Calculated substitution energy, maximum atomic spin moment and density of states near the Fermi level of chromium-doped crystals

This table holds calculated substitution energy, maximum atomic spin moment and density of states near the Fermi level of 7 chromium-doped crystals. Method: PBE+D3(BJ), program: GPAW 26.7.0.

```
crystal    crystal structure                                                              defect  substitution energy (eV)  max. spin moment of an atom (μB)  DOS within 0.4 eV of the Fermi level (states/eV per atom)
VWS4                   P-6m2                                          Cr-doped, cell of 24 atoms                     0.594                              0.67                                                      0.299
NbWSe2S2                P3m1                                          Cr-doped, cell of 24 atoms                     1.076                              1.41                                                      0.303
VMoSe4                 P-6m2                                          Cr-doped, cell of 24 atoms                     0.742                              0.81                                                      0.299
TaReW2Se8               Pmm2                                          Cr-doped, cell of 24 atoms                     0.261                              0.96                                                      0.363
TaWS4                  P-6m2  Cr-doped, +1% biaxial strain in the (0001) plane, cell of 24 atoms                     1.224                              1.28                                                      0.267
VWTe2S2                P-6m2                                          Cr-doped, cell of 24 atoms                     0.477                              1.14                                                      0.412
TaVS4                  P-6m2                                          Cr-doped, cell of 24 atoms                     1.066                              1.21                                                      0.476
```

The substitution energy and the maximum atomic spin moment tend to rise together: a higher substitution energy mostly comes with a larger maximum atomic spin moment. Compare Cr-doped VWS4 and Cr-doped TaReW2Se8: the substitution energy is higher for Cr-doped VWS4 (0.594 eV, against 0.261 eV), but the maximum atomic spin moment is smaller (0.67 μB, against 0.96 μB). Averaged over the 4 crystals that contain vanadium, the maximum atomic spin moment is 0.96 μB. The remaining crystals average 1.22 μB. Neutral defects only. Atoms are exchanged with the pure elements.